We calculated the gap between filled and empty levels, maximum atomic spin moment, distance to the site's neighbours and change in volume per atom of 8 point defects in crystals that contain silicon with PBEsol, using the unnamed plane-wave code, and collected the results in the table below.

```json
[
  {"crystal": "MgSiN2", "crystal structure": "Pna2_1", "defect": "12.5% Sb", "gap between filled and empty levels (eV)": 0.2, "max. spin moment of an atom (μB)": 0.2, "mean distance to neighbours (Å)": 2.399, "change in volume (%)": 3.467},
  {"crystal": "Hf3SiO8", "crystal structure": "Immm", "defect": "Sb-doped, cell of 48 atoms", "gap between filled and empty levels (eV)": 0.0, "max. spin moment of an atom (μB)": 0.1, "mean distance to neighbours (Å)": 2.092, "change in volume (%)": 2.861},
  {"crystal": "TiSiO4", "crystal structure": "P2", "defect": "Cl-doped, cell of 36 atoms", "gap between filled and empty levels (eV)": 0.5, "max. spin moment of an atom (μB)": 0.3, "mean distance to neighbours (Å)": 2.335, "change in volume (%)": 2.351},
  {"crystal": "SiGeO4", "crystal structure": "C2", "defect": "Ga-doped, cell of 36 atoms", "gap between filled and empty levels (eV)": 0.0, "max. spin moment of an atom (μB)": 0.2, "mean distance to neighbours (Å)": 1.818, "change in volume (%)": 2.130},
  {"crystal": "Si2N2O", "crystal structure": "Cmc2_1", "defect": "8.33% Sb", "gap between filled and empty levels (eV)": 0.8, "max. spin moment of an atom (μB)": 0.3, "mean distance to neighbours (Å)": 2.438, "change in volume (%)": 1.849},
  {"crystal": "Si3N4", "crystal structure": "I-43d", "defect": "4.17% Al", "gap between filled and empty levels (eV)": 0.0, "max. spin moment of an atom (μB)": 0.1, "mean distance to neighbours (Å)": 1.855, "change in volume (%)": 0.748},
  {"crystal": "In2Si2O7", "crystal structure": "C2/m", "defect": "Ag-doped, cell of 33 atoms", "gap between filled and empty levels (eV)": 0.3, "max. spin moment of an atom (μB)": 0.8, "mean distance to neighbours (Å)": 2.190, "change in volume (%)": -0.022},
  {"crystal": "Zn4SiSnO8", "crystal structure": "I-4", "defect": "Li-doped, cell of 28 atoms", "gap between filled and empty levels (eV)": 0.0, "max. spin moment of an atom (μB)": 0.1, "mean distance to neighbours (Å)": 1.960, "change in volume (%)": -0.525}
]
```

In general, a larger distance to the site's neighbours went together with a larger gap between filled and empty levels, although not in every case. The comparison of MgSiN2 with 12.5% Sb with Cl-doped TiSiO4 ran counter to this: a distance to the site's neighbours of 2.399 Å against 2.335 Å came with a gap between filled and empty levels of 0.2 eV against 0.5 eV, so the gap between filled and empty levels of MgSiN2 with 12.5% Sb was smaller.